## Crystals that contain titanium: formation energy and volume per atom

Ran 7 crystals that contain titanium in UPET 0.3.1 with PET-OMAD-S. The table lists the resulting formation energy and volume per atom.

```
crystal       structure  formation energy (eV/atom)  volume per atom (Å³)
HfTi3N4          P4/mmm                      -1.935                 9.916
ZrTiN2             Pmmn                      -1.916                10.587
Li4TiS4           I-42m                      -1.332                19.943
TiPt               Pmma                      -0.950                15.066
Ti3Ta3Si4          Amm2                      -0.799                15.066
Rb2Ti2Au2PN3       Fmm2                      -0.450                23.375
TiW                P3m1                       0.274                16.244
```

Sorting by formation energy roughly sorts by volume per atom too. A higher formation energy mostly goes with a larger volume per atom. Compare Ti3Ta3Si4 and Li4TiS4. Ti3Ta3Si4 has the higher formation energy, -0.799 eV/atom against -1.332 eV/atom. But its volume per atom is smaller, 15.066 Å³ against 19.943 Å³. For volume per atom, Rb2Ti2Au2PN3 is at the top with 23.375 Å³ and HfTi3N4 at the bottom with 9.916 Å³.